The following table contains the calculated defect formation energy and gap between filled and empty levels for 12 point defects in crystals that contain sulfur. All values were obtained with PBE+D3(BJ) in VASP.

```
crystal     crystal structure                                               defect  defect formation energy (eV)  gap between filled and empty levels (eV)
WSeS                    P-6m2     S-on-Se antisite (site 1 of 2), cell of 36 atoms                          -0.6                                       0.6
LiH3CS3                Pna2_1                          C vacancy, cell of 63 atoms                          -0.3                                       1.7
Sn3SeS5                  P3m1     Se-on-S antisite (site 1 of 5), cell of 36 atoms                           0.3                                       0.8
Al2SeS                  P-6m2                   Se-on-S antisite, cell of 32 atoms                           0.5                                       1.2
Hf3Se2S4                 P3m1     Se-on-S antisite (site 3 of 4), cell of 36 atoms                           0.6                                       0.4
SnS2                   P6_3mc                   S-on-Sn antisite, cell of 24 atoms                           1.3                                       0.9
BiSb5Te5S4                 Cm           Sb vacancy (site 3 of 5), cell of 29 atoms                           1.7                                       0.0
PtSnS4                   P2/m  S vacancy (next to 2 Pt and 1 Sn), cell of 23 atoms                           2.1                                       0.3
Ga4Se3S                  P3m1                   Ga-on-S antisite, cell of 32 atoms                           3.1                                       0.0
WMo3Se3S5                  Pm            S vacancy (site 3 of 5), cell of 23 atoms                           3.4                                       0.1
W4Se7S                   P3m1            W vacancy (site 3 of 4), cell of 35 atoms                           5.2                                       0.0
WMo3Se2S6               P-6m2     S-on-Mo antisite (site 2 of 2), cell of 36 atoms                           5.7                                       0.0
```

The defect formation energy tended to be lower where the gap between filled and empty levels was larger, with some exceptions. For the Se-on-S antisite in Al2SeS and the S-on-Se antisite in WSeS, the relation was reversed: the Se-on-S antisite in Al2SeS had the larger gap between filled and empty levels (1.2 eV, compared with 0.6 eV), yet its defect formation energy (0.5 eV) was higher than that of the S-on-Se antisite in WSeS (-0.6 eV). The 4 crystals that contain tungsten had a mean gap between filled and empty levels of 0.2 eV, compared with 0.7 eV for the remainder. The defects carried no charge, and the pure elements served as the reference for exchanged atoms in their energies.